Below are 17 crystals that contain lanthanum with their bulk modulus, volume per atom and Poisson's ratio. The values come from SevenNet-l3i5 calculations run in SevenNet.

| crystal | bulk modulus (GPa) | volume per atom (Å³) | Poisson's ratio |
|---|---|---|---|
| LaTeO (Cmce) | 68.9 | 23.7 | 0.3151 |
| LaScAu2O4 (C2/m) | 106.7 | 16.9 | 0.3901 |
| La2HfPbO6 (R-3) | 94.1 | 16.7 | 0.3102 |
| La2LuScO6 (P-6m2) | 129.8 | 15.7 | 0.3094 |
| La3AlO6 (R32) | 112.1 | 15.6 | 0.3317 |
| La2ScAlO6 (Cm) | 112.7 | 15.5 | 0.3213 |
| La2LuYO6 (P3m1) | 126.2 | 15.0 | 0.4106 |
| NaLaZr2O6 (P4/mmm) | 157.4 | 14.4 | 0.3105 |
| KLaHf2O6 (Pmm2) | 146.0 | 14.1 | 0.2786 |
| LaLu2YO6 (Pm) | 133.6 | 14.1 | 0.3595 |
| LaYTa2O8 (C2) | 135.3 | 13.4 | 0.3092 |
| BaSrLa2Cu2B2O10 (P4) | 101.9 | 13.1 | 0.3418 |
| LaLuAl2O6 (P2_1/c) | 115.6 | 13.0 | 0.2981 |
| La2ScGaO6 (C2/m) | 155.6 | 12.8 | 0.3146 |
| La2Mn2O7 (Fd-3m) | 168.8 | 12.8 | 0.3155 |
| LaCo2C2 (I4/mmm) | 133.9 | 12.5 | 0.3441 |
| La2AlFeO6 (Fm-3m) | 103.1 | 11.6 | 0.1614 |

Between the Poisson's ratio and the volume per atom, this table shows no clear connection. Of the crystals listed, 4 contain aluminium. Their mean Poisson's ratio is 0.2781, while the remaining crystals average 0.3315. The Poisson's ratio ranges from 0.1614 for La2AlFeO6 to 0.4106 for La2LuYO6.